VASP 6.6.1 calculations with rev-vdW-DF2 gave the density, formation energy and density of states near the Fermi level of the 15 crystals of four elements set out in the table.

<table>
<tr><th>crystal</th><th>structure</th><th>density (g/cm³)</th><th>formation energy (eV/atom)</th><th>DOS within 0.2 eV of the Fermi level (states/eV per atom)</th></tr>
<tr><td>TiSnSe2S2</td><td>P3m1</td><td>4.77</td><td>−0.83</td><td>0.12</td></tr>
<tr><td>Ga2TeI2O</td><td>Pmm2</td><td>5.85</td><td>−0.65</td><td>0.15</td></tr>
<tr><td>CdCuPb2O4</td><td>P4mm</td><td>8.37</td><td>−0.97</td><td>0.25</td></tr>
<tr><td>VMoTeSe3</td><td>P3m1</td><td>6.63</td><td>−0.58</td><td>0.33</td></tr>
<tr><td>MoSnTe3Se</td><td>P3m1</td><td>6.89</td><td>−0.12</td><td>0.36</td></tr>
<tr><td>NiCuAgSn</td><td>Pmn2_1</td><td>9.57</td><td>−0.01</td><td>0.43</td></tr>
<tr><td>GeAs2CS5</td><td>P3m1</td><td>3.99</td><td>0.32</td><td>0.45</td></tr>
<tr><td>Cr2SbIBr2</td><td>Pmm2</td><td>5.34</td><td>−0.39</td><td>0.49</td></tr>
<tr><td>TaCrSe2S2</td><td>P3m1</td><td>6.62</td><td>−0.78</td><td>0.51</td></tr>
<tr><td>NbGe2AsTe5</td><td>P3m1</td><td>6.54</td><td>−0.08</td><td>0.51</td></tr>
<tr><td>TaSnTe2S2</td><td>P-6m2</td><td>7.00</td><td>−0.28</td><td>0.57</td></tr>
<tr><td>HgGe2SnTe5</td><td>P3m1</td><td>7.09</td><td>−0.08</td><td>0.58</td></tr>
<tr><td>TaWTe2S2</td><td>Cm</td><td>8.65</td><td>−0.59</td><td>0.70</td></tr>
<tr><td>NbVTe2Se2</td><td>P-6m2</td><td>6.58</td><td>−0.58</td><td>0.76</td></tr>
<tr><td>TiReSe2S2</td><td>P3m1</td><td>6.45</td><td>−0.72</td><td>0.78</td></tr>
</table>

In this table there is no clear relation between density and density of states near the Fermi level.